Results for the formation energy, bulk modulus and Young's modulus of crystals of space group Cm

Calculations with SevenNet-0 in SevenNet gave the formation energy, bulk modulus and Young's modulus for 10 crystals of space group Cm, which are tabulated below.

| crystal | formation energy (eV/atom) | bulk modulus (GPa) | Young's modulus (GPa) |
|---|---|---|---|
| Ga2InSb3 | −0.1239 | 37.68 | 36.20 |
| CoNi2RuSi8 | −0.4239 | 147.62 | 38.22 |
| GaIn4Sb2As3 | −0.1865 | 41.87 | 40.94 |
| GaCdCuS3 | −0.5692 | 61.92 | 59.29 |
| Ga7As2P3N2 | −0.2401 | 66.54 | 68.56 |
| Li3AlGa2S5O | −1.1499 | 54.55 | 71.30 |
| AlGa5As6 | −0.3751 | 59.77 | 71.60 |
| AlGa2AsP2 | −0.4775 | 75.17 | 84.54 |
| Y2SiGeO7 | −2.9467 | 129.12 | 131.55 |
| TiSiN2O | −1.7513 | 121.38 | 150.78 |

The Young's modulus tended to fall as the formation energy rose. The comparison of AlGa5As6 with GaCdCuS3 ran counter to this: a formation energy of −0.3751 eV/atom against −0.5692 eV/atom came with a Young's modulus of 71.60 GPa against 59.29 GPa, so the Young's modulus of AlGa5As6 was higher. For the 3 crystals that contain oxygen, the mean formation energy came to −1.9493 eV/atom. For the remaining crystals it came to −0.3423 eV/atom. The highest formation energy in the table was found for Ga2InSb3, at −0.1239 eV/atom, and the lowest for Y2SiGeO7, at −2.9467 eV/atom.